Distance to the site's neighbours and change in volume per atom for point defects in crystals that contain tin

I calculated the distance to the site's neighbours and change in volume per atom of 10 point defects in crystals that contain tin with r2SCAN, using VASP, and put the results in the table below.

| crystal | crystal structure | defect | mean distance to neighbours (Å) | change in volume (%) |
|---|---|---|---|---|
| Ge3Sn3N8 | Pm | 12.5% C | 2.0571 | 2.5 |
| K2Sn2O3 | R-3m | Ga-doped, cell of 28 atoms | 1.8676 | -0.9 |
| NaSn5 | P-42_1m | Al-doped, cell of 24 atoms | 3.2804 | -1.0 |
| Si2Ge3Sn | Pmn2_1 | 8.33% Sb | 2.6208 | 2.6 |
| Si4Ge5Sn | Cm | Ga-doped, cell of 30 atoms | 2.4430 | 0.4 |
| SiGe3Sn2N8 | Pm | Al-doped, cell of 28 atoms | 1.8485 | -2.3 |
| Au5Sn | R32 | 5% Pd | 2.9320 | -0.7 |
| ZnSnP2 | I-42d | Ni-doped, cell of 32 atoms | 2.2216 | -1.3 |
| SiGeSn2 | P-4m2 | As-doped, cell of 32 atoms | 2.7143 | 1.2 |
| Mg4ZrSnO8 | P2/m | 12.5% Bi | 2.3878 | 6.6 |

The change in volume per atom tells you little about the distance to the site's neighbours in this table. I don't see a consistent pattern. Al-doped NaSn5 has the largest distance to the site's neighbours in the table at 3.2804 Å, and Al-doped SiGe3Sn2N8 has the smallest distance to the site's neighbours at 1.8485 Å.